# Calculated elastic constant C13, transverse speed of sound, shear modulus and volume per atom of crystals that contain barium

The table below gives the elastic constant C13, transverse speed of sound, shear modulus and volume per atom of 12 crystals that contain barium. All values were calculated with MACE-MPA-0 in MACE.

| crystal | structure | C13 (GPa) | transverse speed of sound (km/s) | shear modulus (GPa) | volume per atom (Å³) |
|---|---|---|---|---|---|
| BaAl2SnO6 | R3 | 48.6 | 3.38 | 65.35 | 11.8 |
| Ba3HfTi2O9 | P-3m1 | 92.1 | 3.84 | 98.87 | 13.7 |
| BaCaHf2O6 | P4mm | 82.7 | 2.75 | 54.57 | 14.5 |
| BaSrTaSnO6 | P4/mmm | 41.1 | 3.10 | 67.93 | 14.5 |
| Ba3Hf2SnO9 | P-3m1 | 89.7 | 3.43 | 91.27 | 14.8 |
| Ba3ZrSn2O9 | P4/mmm | 78.7 | 3.54 | 82.36 | 14.9 |
| Ba3ZrPb2O9 | P4/mmm | 63.1 | 2.90 | 61.49 | 16.1 |
| Ba2LaRuO6 | R-3 | 92.3 | 2.15 | 29.13 | 16.1 |
| Ba2NbBiO6 | P4/mmm | 51.0 | 2.70 | 49.59 | 16.4 |
| Ba3AlO5 | I4/mcm | 49.7 | 1.76 | 16.82 | 17.7 |
| BaAu2SnO4 | P-3m1 | 49.2 | 1.49 | 16.79 | 19.6 |
| Ba2SrBiP | P4/mmm | 19.9 | 1.64 | 13.38 | 40.4 |

Of the crystals in the table, Ba2SrBiP has the largest volume per atom (40.4 Å³) and BaAl2SnO6 the smallest (11.8 Å³). On the whole, a larger volume per atom goes together with a lower transverse speed of sound in this table. Compare Ba3ZrSn2O9 with BaCaHf2O6. The volume per atom of Ba3ZrSn2O9 is larger (14.9 Å³ against 14.5 Å³), while its transverse speed of sound is higher (3.54 km/s against 2.75 km/s), contrary to the tendency.